Set: 9 crystals of three elements. Quantities: density, band gap and mean nearest-neighbour distance. Source: SCAN calculations in GPAW 26.7.0. The mean atomic mass was not computed in these runs. It is set by the composition.

| crystal | structure | mean atomic mass (u) | density (g/cm³) | band gap (eV) | mean nearest-neighbour distance (Å) |
|---|---|---|---|---|---|
| Li2HCl | R-3m | 12.6 | 1.596 | 4.638 | 2.31 |
| LiAlSe2 | I-42d | 48.0 | 3.445 | 3.516 | 2.43 |
| Si4GeC3 | P-43m | 27.6 | 3.612 | 0.000 | 2.00 |
| In2SiF6 | Fm-3m | 41.3 | 4.071 | 4.186 | 2.00 |
| PtMoS4 | Imma | 69.9 | 5.806 | 0.000 | 2.40 |
| GeSnSe2 | P4/mmm | 87.3 | 5.887 | 0.000 | 2.91 |
| Li3AuO | Pm-3m | 46.8 | 6.350 | 1.467 | 2.13 |
| ZrCu2Ag | Heusler | 81.5 | 8.867 | 0.000 | 2.71 |
| LuZrHf2 | Pmm2 | 155.8 | 11.171 | 0.000 | 3.14 |

In most cases, where the mean atomic mass is higher, the density is higher. Not all pairs follow the trend. LiAlSe2 has a higher mean atomic mass than In2SiF6 (48.0 u vs. 41.3 u). Its density is lower, though: 3.445 g/cm³ vs. 4.071 g/cm³. LiAlSe2 is less dense than In2SiF6, although its atoms are heavier. The reason is volume. The volume per atom of LiAlSe2 is 23.122 Å³. For In2SiF6 it is 16.849 Å³. Density is mass over volume per atom. Group 1: the 3 crystals that contain lithium, mean density 3.797 g/cm³. Group 2: all others, mean density 6.569 g/cm³. The density is highest for LuZrHf2 and lowest for Li2HCl. The two values are 11.171 g/cm³ and 1.596 g/cm³.